Using FLEUR with LDA, we calculated the minimum direct gaps of 15 crystals of two elements, and the results are collected in the table. Before the calculations, each structure was relaxed with HSE06. Mean atomic mass is not a calculated result but follows from the chemical formula.

```
crystal	mean atomic mass (u)	minimum direct gap (eV)
BeO (P4_2/mnm)	13	7.24
Li2O (Pnma)	10	5.79
AlN (wurtzite)	20	4.27
ZrO2 (P2_1/c)	41	3.65
Nb2O5 (C2/m)	38	2.96
TiO2 (Pnma)	27	2.61
TlCl (rock salt)	120	2.28
WO3 (P6/mmm)	58	1.36
In2O3 (R-3c)	56	1.16
ZnTe (wurtzite)	96	0.95
HgTe (P3_221)	164	0.83
GeTe (R3m)	100	0.73
CdTe (wurtzite)	120	0.43
PbS (rock salt)	120	0.29
CdSe (zinc blende)	96	0.27
```

BeO has the largest minimum direct gap in the table, at 7.24 eV, and CdSe the smallest, at 0.27 eV. Minimum direct gap and mean atomic mass tend to move in opposite directions here: where the minimum direct gap is larger, the mean atomic mass is usually lower. HgTe and CdSe run against this tendency: HgTe has the larger minimum direct gap of the two (0.83 eV against 0.27 eV), yet its mean atomic mass is higher (164 u against 96 u).